## Lattice parameter c, Young's modulus and elastic constant C13 of crystals of space group P3

The table below gives calculated values of the lattice parameter c, Young's modulus and elastic constant C13 for 7 crystals of space group P3. All calculations used SevenNet-l3i5 as implemented in SevenNet.

```
crystal     c (Å)  Young's modulus (GPa)  C13 (GPa)
Mg6Te4SeS  7.2260                  37.30      22.97
Zn6Te4SeS  6.9511                  49.98      28.90
Hf3Ta3C2N  5.1137                 192.71     153.27
Ta3W3C2N   4.8739                 209.42     207.89
Ta2NbC3    5.9933                 209.93     214.41
Ta3Mo3C2N  4.8435                 222.11     203.12
Ta3V3C2N   4.7217                 225.11     199.07
```

Across the table, elastic constant C13 and Young's modulus broadly rise together. For Ta3W3C2N and Ta3V3C2N, the trend does not hold: the elastic constant C13 is 207.89 GPa for Ta3W3C2N and 199.07 GPa for Ta3V3C2N, whereas the Young's modulus is 209.42 GPa and 225.11 GPa, respectively, so the Young's modulus of Ta3W3C2N is lower.

Of the crystals in the table, 4 contain nitrogen. Their mean elastic constant C13 is 190.84 GPa, whereas that of the others is 88.76 GPa. Among the crystals listed, the highest elastic constant C13 is found for Ta2NbC3, at 214.41 GPa, while Mg6Te4SeS has the lowest, at 22.97 GPa.